We calculated the effective hole mass and minimum direct gap for 6 crystals of space group P-6m2, using LDA in VASP 6.6.1, and collected the results in the table that follows. The crystal structures were relaxed beforehand with PBE+D3(BJ), and these calculations start from those structures. The mean atomic mass isn't a result of the calculations. It follows directly from the formula.

| crystal | hole mass (mₑ) | mean atomic mass (u) | minimum direct gap (eV) |
|---|---|---|---|
| WMoSe2S2 | 0.763 | 84 | 1.20 |
| WMoO4 | 0.486 | 57 | 1.25 |
| Al2SeS | 0.474 | 41 | 2.22 |
| GaInSeS | 0.259 | 74 | 0.41 |
| GaSe | 0.156 | 74 | 0.54 |
| In2SeS | 0.121 | 85 | 0.33 |

If you run down the column, WMoSe2S2 has the largest effective hole mass at 0.763 mₑ, and In2SeS has the smallest at 0.121 mₑ. The minimum direct gap and the effective hole mass go the same way on the whole, in that the larger the one, the larger the other, as a rule rather than without fail. The tendency does not hold for every pair. Al2SeS has the larger minimum direct gap (2.22 eV against 1.20 eV for WMoSe2S2), yet its effective hole mass of 0.474 mₑ is smaller than that of WMoSe2S2, at 0.763 mₑ.